I computed the mean nearest-neighbour distance, minimum direct gap and density for 12 crystals that contain chlorine with LDA, using CP2K, and collect the results in the following table. I did not calculate the mean atomic mass. It is fixed by the chemical formula alone.

| crystal | structure | mean nearest-neighbour distance (Å) | mean atomic mass (u) | minimum direct gap (eV) | density (g/cm³) |
|---|---|---|---|---|---|
| CuBiAsCl | P3m1 | 2.416 | 95.72 | 0.75 | 6.1 |
| La2I3Cl3 | Amm2 | 3.000 | 95.61 | 1.70 | 5.3 |
| CuBiSCl2 | Cmcm | 2.509 | 75.10 | 0.49 | 6.1 |
| Cs2LaAgCl6 | Fm-3m | 2.860 | 72.53 | 3.63 | 4.0 |
| Cs2AlInCl6 | Fm-3m | 2.645 | 62.03 | 2.94 | 3.7 |
| K2LaAgCl6 | Fm-3m | 2.839 | 53.77 | 3.39 | 3.0 |
| Y4AsClO4 | P2/m | 2.337 | 53.00 | 1.22 | 5.4 |
| ZrPCl | P3m1 | 2.545 | 52.55 | 1.81 | 4.0 |
| NaAgCl2 | P-3m1 | 2.715 | 50.44 | 1.30 | 4.2 |
| K4BrCl3 | Pmmm | 3.159 | 42.83 | 4.53 | 2.8 |
| CaCl2 | fluorite | 2.839 | 36.99 | 4.54 | 2.6 |
| AlClO | Pmmn | 1.992 | 26.14 | 6.00 | 3.1 |

The density and the minimum direct gap tend to move in opposite directions: where the density is higher, the minimum direct gap is mostly smaller. Not every pair follows this. For AlClO the density is 3.1 g/cm³ and for K4BrCl3 it is 2.8 g/cm³, so AlClO has the higher density, yet the minimum direct gap of AlClO, 6.00 eV, is larger than that of K4BrCl3, 4.53 eV.

With LDA, volumes usually come out slightly smaller than measured, which makes the densities slightly too high.